Results for crystals that contain aluminium: volume per atom and band gap

The table lists volume per atom and band gap for 10 crystals that contain aluminium, calculated with rSCAN in GPAW. The mean atomic mass in the table comes from the formula of each crystal rather than from the calculations.

| crystal | structure | volume per atom (Å³) | mean atomic mass (u) | band gap (eV) |
|---|---|---|---|---|
| Al2WMo | C2/m | 15.15 | 83.4 | 0.0 |
| AlInAsP | Pmm2 | 24.09 | 61.9 | 1.5 |
| AlIn2N3 | I-4m2 | 13.60 | 49.8 | 0.9 |
| Al4As3P | Amm2 | 22.26 | 45.5 | 1.6 |
| AlCu | CsCl type | 12.99 | 45.3 | 0.0 |
| TaAl10Cu | R-3 | 15.70 | 42.9 | 0.0 |
| Al4AsP3 | I-42m | 21.05 | 34.5 | 1.7 |
| Al4AsP3 | Amm2 | 21.06 | 34.5 | 1.7 |
| Al3P2N | P3m1 | 16.86 | 26.2 | 0.6 |
| LiAl | Fd-3m | 15.97 | 17.0 | 0.0 |

There is a general tendency for a larger volume per atom to go with a larger band gap. The comparison of LiAl with AlIn2N3 runs against the tendency: the volume per atom of LiAl is larger (15.97 Å³ against 13.60 Å³), whereas its band gap is smaller (0.0 eV against 0.9 eV). The largest volume per atom in the table belongs to AlInAsP (24.09 Å³), the smallest to AlCu (12.99 Å³). Separating the table into crystals that contain arsenic and those that do not gives mean volumes per atom of 22.12 Å³ for the 4 in the first group and 15.04 Å³ for the rest.